**Table of bulk modulus, shear modulus and density for crystals of space group C2/m**

Calculations with PET-OMat-S in UPET gave the bulk modulus, shear modulus and density of 14 crystals of space group C2/m, which are collected in the table below.

```
crystal    bulk modulus (GPa)  shear modulus (GPa)  density (g/cm³)
MgNiO2                    163                 98.3              5.0
VNi4Mo                    211                 92.6              8.9
Hf4CoIr7                  240                 91.9             17.8
TiV2WO8                   196                 91.2              5.7
ZrW3N4                    293                 83.2             13.4
TiNb2Al8                  118                 80.4              4.2
CrAl8W                    112                 65.1              5.0
Al5Co2Pt3                 170                 58.0             10.3
ZrVNi4                    163                 54.5              8.0
Co3PtSi8                  159                 49.7              6.0
LiFeS2                     81                 32.7              3.7
Ge3Sn2S5                   46                 30.0              4.6
SrAl2Ga2                   51                 24.7              4.2
CsYZn8                     19                 11.9              5.0
```

The bulk modulus and the density generally rose together: a higher bulk modulus mostly went with a higher density. Compared with CsYZn8, TiNb2Al8 had a higher bulk modulus, 118 GPa against 19 GPa, and yet a lower density, 4.2 g/cm³ against 5.0 g/cm³, contrary to the tendency. No crystal in the table exceeded Hf4CoIr7 in density (17.8 g/cm³), and none fell below LiFeS2 (3.7 g/cm³). Averaged over the 3 crystals that contain cobalt, the density was 11.4 g/cm³, and over the remaining ones 6.2 g/cm³.